Below are the calculated lattice parameter a, density and density of states near the Fermi level of 10 crystals with the zinc-blende structure. All values were obtained with LDA in SIESTA 5.4.2.

| crystal | a (Å) | density (g/cm³) | DOS within 0.2 eV of the Fermi level (states/eV per atom) |
|---|---|---|---|
| PtSi | 5.34 | 9.715 | 0.4 |
| CO | 4.27 | 2.387 | 0.3 |
| InSi | 5.98 | 4.434 | 0.7 |
| NbC | 4.78 | 6.364 | 0.5 |
| GeSn | 6.09 | 5.616 | 0.0 |
| FeN | 4.16 | 6.461 | 0.6 |
| TaC | 4.76 | 11.882 | 0.4 |
| BiI | 7.31 | 5.716 | 1.2 |
| MoN | 4.59 | 7.561 | 1.0 |
| CoGe | 5.15 | 6.383 | 0.6 |

The density of states near the Fermi level varies without clear dependence on the lattice parameter a in this table. Although InSi and GeSn differ little in lattice parameter a, with 5.98 Å and 6.09 Å, the density of states near the Fermi level is 0.7 states/eV per atom for InSi and 0.0 states/eV per atom for GeSn.